The table below lists the mean nearest-neighbour distance, band gap and effective electron mass of 11 crystals of space group P4/mmm that contain oxygen, all of which were calculated with TPSS in VASP.

| crystal | mean nearest-neighbour distance (Å) | band gap (eV) | electron mass (mₑ) |
|---|---|---|---|
| Cs2BaV4O12 | 1.93 | 2.7 | 2.6 |
| Cs2SrV4O12 | 1.92 | 2.6 | 2.5 |
| Sr3Ti2SnO9 | 2.13 | 1.9 | 0.6 |
| BaSrZr2O6 | 2.27 | 3.4 | 0.5 |
| LaLuAl2O6 | 2.00 | 3.2 | 0.5 |
| Ba2TaInO6 | 2.19 | 0.7 | 0.5 |
| Ca2ZrPbO6 | 2.25 | 1.0 | 0.2 |
| Ca2HfPbO6 | 2.23 | 1.0 | 0.2 |
| Ca2TiPbO6 | 2.13 | 0.6 | 0.2 |
| KLaSn2O6 | 2.20 | 1.5 | 0.2 |
| Sr2TiPbO6 | 2.16 | 0.5 | 0.2 |

The band gap ranges from 0.5 eV for Sr2TiPbO6 up to 3.4 eV for BaSrZr2O6. On the whole, crystals with a larger effective electron mass also tend to have a larger band gap, although the trend is not without exceptions.

This tendency does not hold everywhere. Cs2SrV4O12 has a larger effective electron mass than BaSrZr2O6 (2.5 mₑ against 0.5 mₑ), yet its band gap of 2.6 eV is smaller than the 3.4 eV of BaSrZr2O6. For the rest of the table the mean band gap is 2.3 eV, whereas for the 4 crystals that contain lead it is 0.8 eV.